## Crystals that contain zinc: band gaps

The table lists the band gaps of 16 crystals that contain zinc, calculated with r2SCANh in the unnamed plane-wave code. PBE provides the relaxed crystal structures that these calculations start from. The mean atomic mass in the table follows from the formula rather than from the calculations.

| crystal | structure | mean atomic mass (u) | band gap (eV) |
|---|---|---|---|
| Mg2ZnCdO4 | Cm | 36.3 | 2.636 |
| Mg2ZnCdS4 | Cm | 44.3 | 3.387 |
| ZnCdCu2F8 | Cccm | 38.1 | 3.769 |
| Zn6Te3Se2S | P31m | 80.4 | 1.420 |
| ZnCdCu2F8 | Cmme | 38.1 | 3.721 |
| Zn2TeS | P3m1 | 72.6 | 1.251 |
| ZnGeN2 | R3m | 41.5 | 0.000 |
| Zn4SeS3 | P3m1 | 54.6 | 2.652 |
| ZnSnO3 | Pnma | 46.4 | 2.534 |
| ZnSnO3 | R3c | 46.4 | 2.554 |
| Mg2ZnCdSe4 | Cm | 67.8 | 2.628 |
| Mg2ZnCdTe4 | Cm | 92.1 | 2.366 |
| Zn2TeSe | P3m1 | 84.3 | 1.496 |
| ZnCdCu2F8 | I422 | 38.1 | 3.867 |
| Mg3ZnO4 | R-3m | 25.3 | 4.753 |
| ZnSnO3 | R-3 | 46.4 | 2.808 |

- Of all entries, Mg3ZnO4 has the largest band gap, at 4.753 eV, and ZnGeN2 the smallest band gap, at 0.000 eV.
- Crystals with a higher mean atomic mass mostly have a smaller band gap.
- Compare Mg2ZnCdSe4 with ZnGeN2: the mean atomic mass is 67.8 u for Mg2ZnCdSe4 and 41.5 u for ZnGeN2, while the band gap is 2.628 eV and 0.000 eV. So the crystal with the higher mean atomic mass here has the larger band gap.
- The series Mg2ZnCdO4 2.636 eV, Mg2ZnCdS4 3.387 eV, Mg2ZnCdSe4 2.628 eV, Mg2ZnCdTe4 2.366 eV replaces one element by heavier members of its group, and the band gap follows no single direction.